# Values of mean nearest-neighbour distance and work function for films with (10-10) faces

With WC in SIESTA, the mean nearest-neighbour distance and work function were calculated for 8 films with (10-10) faces, and the table collects the results.

| crystal | crystal structure | film | mean nearest-neighbour distance (Å) | work function (eV) |
|---|---|---|---|---|
| ZrN(10-10) | NiAs type | 8.2 Å | 2.23 | 2.63 |
| CuAuSn2(10-10) | P-3m1 | 7.3 Å | 2.65 | 4.17 |
| MnBi(10-10) | NiAs type | 7.5 Å | 2.77 | 4.36 |
| InAg5(10-10) | – | 7 Å, In at the surface | 2.85 | 4.34 |
| NiTe(10-10) | NiAs type | 3.4 Å | 2.60 | 4.31 |
| Ag(10-10) | – | 7 Å, Ag at the surface | 2.84 | 4.40 |
| Ag5Au(10-10) | – | 7 Å, Au at the surface | 2.85 | 4.75 |
| AlAg5(10-10) | – | 7 Å, Al at the surface | 2.74 | 4.54 |

On the whole, the work function rises with the mean nearest-neighbour distance, though not in every case. A counterexample is InAg5(10-10), whose mean nearest-neighbour distance of 2.85 Å is larger than the 2.74 Å of AlAg5(10-10), while its work function, 4.34 eV, is smaller than the 4.54 eV found for AlAg5(10-10). At the extremes of work function stand Ag5Au(10-10) with 4.75 eV and ZrN(10-10) with 2.63 eV.